For 15 crystals that contain boron, I calculated the Fermi velocity and mean nearest-neighbour distance with PBE as implemented in VASP. The results are collected in the following table. I derived the mean atomic mass from the chemical formula, not from the calculations.

<table>
<tr><th>crystal</th><th>mean Fermi velocity (×10⁵ m/s)</th><th>mean nearest-neighbour distance (Å)</th><th>mean atomic mass (u)</th></tr>
<tr><td>CoB (CsCl type)</td><td>2.906</td><td>2.15</td><td>34.87</td></tr>
<tr><td>ZrB (rock salt)</td><td>6.364</td><td>2.45</td><td>51.02</td></tr>
<tr><td>TaVB2 (R-3m)</td><td>4.540</td><td>2.20</td><td>63.38</td></tr>
<tr><td>Y2B (R-3m)</td><td>1.626</td><td>2.59</td><td>62.87</td></tr>
<tr><td>InBSbN (Cm)</td><td>5.494</td><td>1.79</td><td>65.35</td></tr>
<tr><td>HfTiBN (R3m)</td><td>4.178</td><td>2.24</td><td>62.79</td></tr>
<tr><td>B2SbN (Cm)</td><td>6.778</td><td>1.70</td><td>39.35</td></tr>
<tr><td>WB (Cmcm)</td><td>6.572</td><td>2.10</td><td>97.33</td></tr>
<tr><td>CoNiB2 (Amm2)</td><td>3.220</td><td>1.94</td><td>34.81</td></tr>
<tr><td>BP (NiAs type)</td><td>10.474</td><td>2.18</td><td>20.89</td></tr>
<tr><td>TiBeB (P-6m2)</td><td>4.793</td><td>2.08</td><td>22.56</td></tr>
<tr><td>GaBSbAs (R3m)</td><td>9.107</td><td>2.25</td><td>69.30</td></tr>
<tr><td>InBAsP (R3m)</td><td>4.032</td><td>2.22</td><td>57.88</td></tr>
<tr><td>NbGe2B (R3m)</td><td>6.484</td><td>2.40</td><td>62.24</td></tr>
<tr><td>TaB (rock salt)</td><td>6.136</td><td>2.30</td><td>95.88</td></tr>
</table>

The Fermi velocity and the mean atomic mass do not appear to be related in any clear way here. Although their Fermi velocities are almost equal, at 6.572 ×10⁵ m/s for WB and 6.484 ×10⁵ m/s for NbGe2B, the mean atomic mass differs clearly: 97.33 u against 62.24 u. I obtain the highest Fermi velocity for BP, with 10.474 ×10⁵ m/s, and the lowest for Y2B, with 1.626 ×10⁵ m/s. Averaged over the 3 crystals that contain antimony, the Fermi velocity is 7.126 ×10⁵ m/s. For the remaining crystals, the mean is 5.110 ×10⁵ m/s.